Calculated lattice parameter a and minimum direct gap of crystals of space group I-42m that contain selenium

The values in this table are calculated lattice parameter a and minimum direct gap for 8 crystals of space group I-42m that contain selenium, obtained with LDA as implemented in CP2K 2026.2. The mean atomic mass is taken from the formula rather than from the calculations.

```
crystal      a (Å)  mean atomic mass (u)  minimum direct gap (eV)
GaInTl2Se4  7.8814                113.65                    0.164
Cs2GaInSe4  8.3657                 95.78                    1.774
MgCd2HgSe4  6.0129                 95.70                    0.474
Rb2GaInSe4  8.0741                 83.92                    1.860
ZrZnCu2Se4  5.6498                 74.95                    0.762
K2GaInSe4   7.8251                 72.33                    1.941
Mg2GaAgSe4  5.9233                 67.76                    1.136
Mg2AlAgSe4  5.9067                 62.42                    1.583
```

Across the table, the mean atomic mass tends to be higher in crystals whose lattice parameter a is larger. Mg2GaAgSe4 departs from this pattern relative to ZrZnCu2Se4. Its lattice parameter a is larger, 5.9233 Å against 5.6498 Å, while its mean atomic mass is lower, 67.76 u against 74.95 u.

Splitting the table gives a mean lattice parameter a of 8.0366 Å for the 4 crystals that contain indium and 5.8732 Å for all others. Of all entries, Cs2GaInSe4 has the largest lattice parameter a (8.3657 Å) and ZrZnCu2Se4 the smallest (5.6498 Å). Replacing one element with the next heavier one of its group raises the lattice parameter a each time: K2GaInSe4 7.8251 Å, Rb2GaInSe4 8.0741 Å, Cs2GaInSe4 8.3657 Å.